What follows is a table of 13 crystals that contain sulfur, each given with its Fermi velocity, formation energy, density of states near the Fermi level and volume per atom. None of these figures was measured: they come from calculations with PBE, carried out in VASP 6.6.1.

```
crystal  structure  mean Fermi velocity (×10⁵ m/s)  formation energy (eV/atom)  DOS within 0.2 eV of the Fermi level (states/eV per atom)  volume per atom (Å³)
GaAuS2        P3m1                             2.2                      −0.221                                                      0.159                 22.27
InCuSeS       P3m1                             2.6                      −0.386                                                      0.200                 23.86
SrNiSO        Pmmm                             2.8                      −1.181                                                      0.749                 18.24
CaCoSO        Pmmm                             3.2                      −1.210                                                      0.697                 16.71
SrCoSO        Pmmm                             3.3                      −1.186                                                      0.675                 18.43
TiAgS2         R3m                             3.4                      −0.824                                                      0.568                 17.78
CdCuS2         R3m                             3.6                      −0.317                                                      0.605                 21.62
ZnCuS2        P3m1                             3.7                      −0.450                                                      0.504                 19.00
VMoS2        P-3m1                             4.4                      −0.612                                                      0.748                 13.96
Hg2TeS      P4/mmm                             6.3                       0.354                                                      0.499                 25.60
BeHgS2      P4/mmm                             6.7                       0.096                                                      0.234                 17.94
BePbS2      P4/mmm                             6.8                       0.009                                                      0.186                 21.01
Ga2TeS        R-3m                             7.9                      −0.241                                                      0.454                 22.09
```

Crystals with a higher formation energy tend, on the whole, to have a lower density of states near the Fermi level. The tendency does not hold everywhere. For Hg2TeS, the formation energy is 0.354 eV/atom, above the −0.221 eV/atom of GaAuS2, but the density of states near the Fermi level of Hg2TeS, 0.499 states/eV per atom, is higher than that of GaAuS2, 0.159 states/eV per atom. The density of states near the Fermi level ranges from 0.159 states/eV per atom for GaAuS2 to 0.749 states/eV per atom for SrNiSO. For the 3 members of the table that contain oxygen, the mean density of states near the Fermi level comes to 0.707 states/eV per atom. The other crystals reach a mean of 0.416 states/eV per atom. Not every crystal in this list is known to be obtainable, and calculations of this sort cannot decide the question. A few exist only on paper.